### Results for crystals of space group C2: bulk modulus, volume per atom and longitudinal speed of sound

This entry records bulk modulus, volume per atom and longitudinal speed of sound of 7 crystals of space group C2. The values were calculated with PET-MAD-S 1.6+D3(BJ), using UPET 0.3.1.

| crystal | bulk modulus (GPa) | volume per atom (Å³) | longitudinal speed of sound (km/s) |
|---|---|---|---|
| Ga2In2SbAs2P | 59 | 25.8 | 4.36 |
| Al2Cu2SeS3 | 82 | 18.8 | 5.63 |
| ZnCd2Te3 | 43 | 32.2 | 3.32 |
| Zn2Cd4TeS5 | 61 | 24.3 | 4.20 |
| Sc2In2Sb3F3 | 41 | 24.9 | 3.29 |
| Ga2Cu2SeS3 | 78 | 19.1 | 5.00 |
| In2Cu2SeS3 | 70 | 21.6 | 4.42 |

On the whole, a higher longitudinal speed of sound went with a higher bulk modulus in this table. The comparison of Ga2In2SbAs2P with Zn2Cd4TeS5 ran the other way. With 4.36 km/s against 4.20 km/s, Ga2In2SbAs2P had the higher longitudinal speed of sound, yet its bulk modulus of 59 GPa was lower than the 61 GPa of Zn2Cd4TeS5.